PBE+D3(BJ) calculations performed in VASP 6.6.1 provide the energy above the bulk, layer spacing and mean nearest-neighbour distance of the 14 sheets that contain tellurium collected here.

<table>
<tr><th>crystal</th><th>form</th><th>energy above the bulk (J/m²)</th><th>layer spacing (Å)</th><th>mean nearest-neighbour distance (Å)</th></tr>
<tr><td>TiWMo2Te8</td><td>2 layers</td><td>0.70</td><td>13.15</td><td>2.7340</td></tr>
<tr><td>CdPbTe2</td><td>2 layers</td><td>0.34</td><td>8.39</td><td>2.8967</td></tr>
<tr><td>LaScTe3</td><td>2 layers</td><td>0.40</td><td>10.60</td><td>2.8795</td></tr>
<tr><td>WTe2</td><td>2 layers</td><td>0.59</td><td>6.87</td><td>2.7478</td></tr>
<tr><td>Sn2TeSe2S</td><td>2 layers</td><td>0.36</td><td>6.41</td><td>2.7096</td></tr>
<tr><td>BaZrTe6</td><td>2 layers</td><td>0.55</td><td>13.06</td><td>3.0934</td></tr>
<tr><td>GaTlGe2Te2</td><td>2 layers</td><td>0.35</td><td>11.87</td><td>2.6126</td></tr>
<tr><td>GaTeCl</td><td>2 layers</td><td>0.27</td><td>7.21</td><td>2.3507</td></tr>
<tr><td>InBi2Sb3Te9</td><td>2 layers</td><td>0.46</td><td>10.02</td><td>3.0145</td></tr>
<tr><td>Sc2Sb2Te3S3</td><td>2 layers</td><td>0.38</td><td>9.69</td><td>2.6557</td></tr>
<tr><td>ZrHfTeSe3</td><td>3 layers</td><td>0.46</td><td>6.28</td><td>2.7022</td></tr>
<tr><td>VMoTeS3</td><td>2 layers</td><td>0.65</td><td>6.26</td><td>2.4095</td></tr>
<tr><td>Al2TeSe</td><td>4 layers</td><td>0.31</td><td>8.30</td><td>2.5489</td></tr>
<tr><td>Fe4Te3Se</td><td>2 layers</td><td>0.61</td><td>6.25</td><td>2.4731</td></tr>
</table>

With 0.70 J/m², TiWMo2Te8 has the highest energy above the bulk of all entries, whereas the energy above the bulk of GaTeCl, 0.27 J/m², is the lowest. No clear relation between mean nearest-neighbour distance and energy above the bulk is apparent in this table. Although the mean nearest-neighbour distance of TiWMo2Te8, 2.7340 Å, is almost equal to that of Sn2TeSe2S, 2.7096 Å, their energies above the bulk differ clearly, at 0.70 J/m² and 0.36 J/m².